Here you will find 7 crystals of space group P3m1, each with its lattice thermal conductivity at 300 K, shear modulus and volume per atom as calculated in the unnamed code at the r2SCAN level.

| crystal | lattice thermal conductivity at 300 K (W/(m K)) | shear modulus (GPa) | volume per atom (Å³) |
|---|---|---|---|
| ZnCdO2 | 5.85 | 24.86 | 13.91 |
| Si7Ge5 | 55.20 | 63.82 | 21.16 |
| Zn3TeS2 | 10.65 | 30.97 | 22.42 |
| AlIn2AsP2 | 35.76 | 36.75 | 24.76 |
| Al2GaSbAs2 | 29.59 | 39.83 | 24.98 |
| In2AsP | 37.56 | 31.50 | 27.09 |
| Al3GaIn2Sb6 | 14.42 | 28.37 | 31.20 |

Crystals with a higher lattice thermal conductivity at 300 K mostly have a higher shear modulus as well. In2AsP does not fit this tendency. Its lattice thermal conductivity at 300 K is higher than that of Al2GaSbAs2 (37.56 W/(m K) against 29.59 W/(m K)), yet its shear modulus is lower (31.50 GPa against 39.83 GPa). Looking at the shear modulus, ZnCdO2 is at the low end of the table with 24.86 GPa and Si7Ge5 at the high end with 63.82 GPa.